### Computed density, minimum direct gap, volume per atom and formation energy of crystals that contain tantalum

This table gives the density, minimum direct gap, volume per atom and formation energy of 7 crystals that contain tantalum. The values come from HSE06 calculations run in the unnamed plane-wave code.

```
crystal	structure	density (g/cm³)	minimum direct gap (eV)	volume per atom (Å³)	formation energy (eV/atom)
K2TaNbO6	R3m	5.81	3.725	12.8	-2.6648
Na2TaNbO6	R3	5.81	4.260	11.9	-2.6588
Ta2O5	Pbam	5.91	4.558	17.7	-2.8635
Li2TaNbO6	R3	6.06	5.198	10.5	-2.7295
TaNbH2O6	R3	6.93	4.423	8.9	-1.9639
Ta2O5	Cmmm	7.63	4.288	13.7	-2.9378
TaNbAg2O6	R3	7.96	3.648	12.2	-2.0132
```

The largest value of the volume per atom is 17.7 Å³, for Ta2O5 (Pbam). The smallest is 8.9 Å³, for TaNbH2O6. In most cases, the crystal with the larger volume per atom has the lower formation energy. Some pairs break this pattern. TaNbAg2O6 and Li2TaNbO6 go against this tendency. TaNbAg2O6 has the larger volume per atom of the two (12.2 Å³ against 10.5 Å³). Yet its formation energy is higher (−2.0132 eV/atom against −2.7295 eV/atom).